**Computed mean nearest-neighbour distance and surface energy across a set of films that contain magnesium**

Listed here are 13 films that contain magnesium together with their mean nearest-neighbour distance and surface energy, which were obtained from SevenNet-0 calculations in SevenNet 0.13.0.

```
crystal,crystal structure,film,mean nearest-neighbour distance (Å),surface energy (J/m²)
MgCd2Te3(11-20),P3m1,4.6 Å,2.771,0.166
Mg2CuAgAs2(001),P-4m2,13.3 Å,2.739,0.346
BaMg2Pb2(100),P4/nmm,7.4 Å,3.077,0.383
MgCd2S3(11-20),P3m1,8.2 Å,2.465,0.440
MgZnNF(11-20),P-6m2,3.5 Å,1.906,0.494
MgAl(10-10),R-3m,14.0 Å,2.875,0.537
MgS(10-10),P6_3mc,10.4 Å,2.392,0.675
MgTiBi2O6(11-20),R-3,11.3 Å,2.029,0.703
Mg4ZnO5(010),Immm,8.4 Å,2.112,0.814
Sr2MgWO6(100),I4/m,11.3 Å,2.029,1.218
Mg3N2(11-20),R-3c,5.4 Å,2.045,1.300
MgGeN2(100),Pna2_1,11.0 Å,1.885,1.568
Mg2MnB6(001),C2/m,18.4 Å,1.895,1.612
```

Across the table, the mean nearest-neighbour distance ranges from 1.885 Å for MgGeN2(100) to 3.077 Å for BaMg2Pb2(100). There is a general tendency for the mean nearest-neighbour distance to be smaller where the surface energy is higher. This does not hold for Mg4ZnO5(010) compared with MgZnNF(11-20). With a higher surface energy, 0.814 J/m² versus 0.494 J/m², Mg4ZnO5(010) nonetheless has a larger mean nearest-neighbour distance, 2.112 Å versus 1.906 Å.